Density, formation energy and mean nearest-neighbour distance across crystals of space group C2/m

For 7 crystals of space group C2/m, the density, formation energy and mean nearest-neighbour distance were calculated with PBEsol, using VASP 6.6.1. The results are collected in the table that follows.

\begin{tabular}{lrrr}
\hline
crystal & density (g/cm³) & formation energy (eV/atom) & mean nearest-neighbour distance (Å) \\
\hline
Mg2Sb2O7 & 4.434 & -1.89 & 1.93 \\
Zn2AlGa2InO8 & 5.960 & -1.99 & 1.97 \\
Y2Ta2O9 & 6.384 & -2.90 & 1.98 \\
GaIn3N4 & 8.251 & 0.10 & 2.19 \\
Ni2Cu5 & 9.375 & 0.01 & 2.48 \\
Hf8Si7Ge & 10.249 & -0.54 & 2.69 \\
Ta5NbRu6 & 14.290 & -0.28 & 2.69 \\
\hline
\end{tabular}

The highest density in the table belongs to Ta5NbRu6 (14.290 g/cm³), the lowest to Mg2Sb2O7 (4.434 g/cm³). Read row by row, the table suggests that the density mostly follows the mean nearest-neighbour distance upward. Separating out the 3 crystals that contain oxygen gives an average density of 5.593 g/cm³ for this group and 10.541 g/cm³ for all others.